# Calculated band gaps of crystals that contain oxygen

Using LDA in FLEUR, we calculated the band gaps of 10 crystals that contain oxygen, and the results are collected in the table below. Each structure had first been relaxed with r2SCAN, a separate method from that used for the calculations themselves. Unlike the other columns, the mean atomic mass was not calculated but simply read off the chemical formula.

| crystal | band gap (eV) | mean atomic mass (u) |
|---|---|---|
| Ba2MnMoO6 (Fm-3m) | 0.000 | 52.15 |
| Ag2O (Pn-3m) | 0.000 | 77.25 |
| BaTaPO2 (P4/mmm) | 0.000 | 76.25 |
| Ba2HfTaO6 (Fm-3m) | 0.000 | 73.01 |
| Ba2ScNbO6 (P4/mmm) | 0.535 | 50.85 |
| Ca4Bi2O (I4/mmm) | 0.770 | 84.90 |
| SiGeSn2O8 (C2/m) | 1.462 | 38.84 |
| TiSnO4 (Cmmm) | 1.613 | 38.43 |
| CaGeO3 (Pnma) | 2.178 | 32.14 |
| SrZrO3 (I4/mcm) | 3.608 | 45.37 |

The mean atomic mass and the band gap pull in opposite directions for most of these crystals, a higher mean atomic mass generally coming with a smaller band gap. One pair that breaks the pattern is Ca4Bi2O and Ba2MnMoO6. Although Ca4Bi2O has a higher mean atomic mass (84.90 u, compared with 52.15 u for Ba2MnMoO6), its band gap is larger (0.770 eV, compared with 0.000 eV). A further exception comes from SrZrO3 and TiSnO4. The mean atomic mass of SrZrO3 is higher, 45.37 u compared with 38.43 u, but its band gap of 3.608 eV is larger than the 1.613 eV found for TiSnO4. Among the 4 crystals that contain barium, the mean band gap comes to 0.134 eV, whereas the other crystals average 1.605 eV.

Band gaps calculated with LDA are usually smaller than measured ones.